**Calculated surface energy, mean nearest-neighbour distance, band gap and ionisation energy for films that contain nitrogen**

For 11 films that contain nitrogen, surface energy, mean nearest-neighbour distance, band gap and ionisation energy were computed at the PBE level with VASP 6.6.1, as listed below.

| crystal | crystal structure | film | surface energy (J/m²) | mean nearest-neighbour distance (Å) | band gap (eV) | ionisation energy (eV) |
|---|---|---|---|---|---|---|
| YSc4N5(010) | Immm | 4.6 Å | 1.05 | 2.16 | 0.52 | 3.192 |
| InN(11-20) | wurtzite | 7.2 Å | 1.25 | 2.12 | 0.53 | 5.348 |
| GaInAsN(11-20) | P3m1 | 5.7 Å | 0.56 | 2.10 | 0.42 | 5.116 |
| AlGa2In3N6(10-10) | P31m | 5.1 Å | 1.29 | 1.95 | 0.57 | 5.194 |
| AlN(0001) | P6_3/mmc | 18.8 Å | 0.78 | 1.91 | 3.16 | 5.101 |
| GaAlN2(100) | Pca2_1 | 13.7 Å | 1.85 | 1.87 | 2.10 | 5.642 |
| CdSiN2(11-20) | R3m | 9.5 Å | 0.17 | 1.83 | 0.33 | 4.999 |
| LiPN2(110) | I-42d | 9.7 Å | 1.84 | 1.72 | 2.91 | 6.080 |
| AlGaB2N4(11-20) | P3m1 | 4.3 Å | 1.12 | 1.58 | 1.52 | 4.966 |
| CaCN2(11-20) | R-3m | 7.4 Å | 0.60 | 1.52 | 2.98 | 4.657 |
| BN(10-10) | wurtzite | 8.9 Å | 1.94 | 1.50 | 3.75 | 6.334 |

The surface energy and the ionisation energy tend to increase together across the table. The trend breaks for YSc4N5(010) and GaInAsN(11-20). Although the surface energy of YSc4N5(010) is higher, at 1.05 J/m² against 0.56 J/m², its ionisation energy of 3.192 eV is lower than the 5.116 eV of GaInAsN(11-20). BN(10-10) has the highest ionisation energy in the table, 6.334 eV, and YSc4N5(010) the lowest, 3.192 eV.